Crystals of space group P2/m: volume per atom and density

Calculated with PBE+D3(BJ) in VASP: volume per atom and density of 14 crystals of space group P2/m. The formula alone gives the mean atomic mass. It is not an output of the calculations.

| crystal | volume per atom (Å³) | density (g/cm³) | mean atomic mass (u) |
|---|---|---|---|
| CuBiH4O4 | 10.08 | 5.610 | 34.1 |
| VSn3S8 | 21.07 | 4.359 | 55.3 |
| Zr2HfTaS8 | 20.73 | 5.328 | 66.5 |
| TaSnS4 | 21.32 | 5.555 | 71.3 |
| NbVSn2Se8 | 23.02 | 6.090 | 84.4 |
| NbPt3Se2S6 | 18.75 | 7.588 | 85.7 |
| VSbTe2Se2 | 25.40 | 6.384 | 97.6 |
| Zr2HfTaSe8 | 23.27 | 6.978 | 97.8 |
| ZrSnTe4 | 30.50 | 6.537 | 120.1 |
| Zr2HfTaTe8 | 27.49 | 7.866 | 130.2 |
| ZrTaTe4 | 26.67 | 8.120 | 130.4 |
| MgPb3I8 | 39.82 | 5.772 | 138.4 |
| CuAu3Sb4 | 22.21 | 10.670 | 142.7 |
| HfTaTe4 | 26.76 | 8.996 | 145.0 |

Sorting by mean atomic mass brings out a trend. A higher mean atomic mass generally means a larger volume per atom. The tendency does not always hold. For CuAu3Sb4, the mean atomic mass is higher than for ZrSnTe4 (142.7 u against 120.1 u), and still its volume per atom is smaller (22.21 Å³ against 30.50 Å³). Zr2HfTaS8 20.73 Å³, Zr2HfTaSe8 23.27 Å³, Zr2HfTaTe8 27.49 Å³. Down the group, the volume per atom rises at each step. MgPb3I8 has the largest volume per atom in the table, 39.82 Å³. CuBiH4O4 has the smallest, 10.08 Å³. These results say nothing about whether each crystal can be made. A few exist only on paper.